### The densities of states near the Fermi level of crystals of space group P-62m from calculation

The following table reports calculated values of the densities of states near the Fermi level for 13 crystals of space group P-62m, obtained at the LDA level in Quantum ESPRESSO 7.5. The geometries entering these calculations stem from an earlier relaxation with PBEsol. The mean atomic mass given in the table is not a calculated result but follows directly from the chemical formula.

| crystal | mean atomic mass (u) | DOS within 0.2 eV of the Fermi level (states/eV per atom) |
|---|---|---|
| TiMoSi | 57.30 | 0.931 |
| TiWSi | 86.60 | 0.883 |
| Zr3Fe4Sb2 | 82.29 | 0.804 |
| Ru2Si | 76.74 | 0.744 |
| TiCoSi | 44.96 | 0.722 |
| HfGaCo | 102.38 | 0.673 |
| TiNiSi | 44.88 | 0.638 |
| NiPdP | 65.36 | 0.628 |
| PdPtP | 110.82 | 0.574 |
| Ni6Si2Ge | 53.44 | 0.358 |
| Ta2VN3 | 75.81 | 0.210 |
| Pd6Si2Ge | 85.26 | 0.197 |
| Ta2NbN3 | 82.80 | 0.127 |

Ta2NbN3 has the lowest density of states near the Fermi level in the table, 0.127 states/eV per atom, whereas that of TiMoSi, 0.931 states/eV per atom, is the highest. No consistent connection between the mean atomic mass and the density of states near the Fermi level emerges from these data. The comparison of Ru2Si and Ta2VN3 is instructive: their mean atomic masses, 76.74 u and 75.81 u, nearly coincide, yet their densities of states near the Fermi level of 0.744 states/eV per atom and 0.210 states/eV per atom are clearly apart. A mean density of states near the Fermi level of 0.793 states/eV per atom is found for the 4 crystals that contain titanium, whereas the others reach an average of 0.479 states/eV per atom.